**Minimum direct gap, electron affinity and ionisation energy across films that contain germanium**

All values in the following table come from revPBE calculations in GPAW and give the minimum direct gap, electron affinity and ionisation energy of 9 films that contain germanium. Before these calculations, all structures were relaxed with PBE.

```
crystal            crystal structure             film  minimum direct gap (eV)  electron affinity (eV)  ionisation energy (eV)
Si2GeSn3(010)                   Imm2  6.5 Å, H-capped                     0.46                    3.73                     4.2
Si3GeSn2C4(11-20)               P3m1            3.4 Å                     0.88                    3.60                     4.5
Si4GeSn(100)                    Imm2  8.1 Å, H-capped                     0.98                    3.46                     4.4
Ge2TeS(010)                       Cm           10.1 Å                     1.06                    3.84                     4.7
TiGeO4(010)                     Cmmm           16.3 Å                     1.09                    6.38                     7.5
ZnGeN2(100)                   Pna2_1            8.3 Å                     1.20                    4.31                     5.4
SiGeSn2(110)                    C2/m  6.1 Å, H-capped                     1.81                    3.28                     5.0
GeO2(100)                     rutile            6.7 Å                     2.28                    6.04                     8.3
SiGeO4(100)                  P-42_1m            8.7 Å                     2.84                    5.38                     8.2
```

As a rule of thumb for this table, a higher ionisation energy goes along with a larger minimum direct gap, though not in every case. One exception to this is TiGeO4(010), which has a higher ionisation energy than SiGeSn2(110) (7.5 eV against 5.0 eV), yet its minimum direct gap of 1.09 eV is smaller than the 1.81 eV of SiGeSn2(110). If we separate out the 3 crystals that contain oxygen, their mean minimum direct gap is 2.07 eV, against 1.06 eV for the remainder of the table.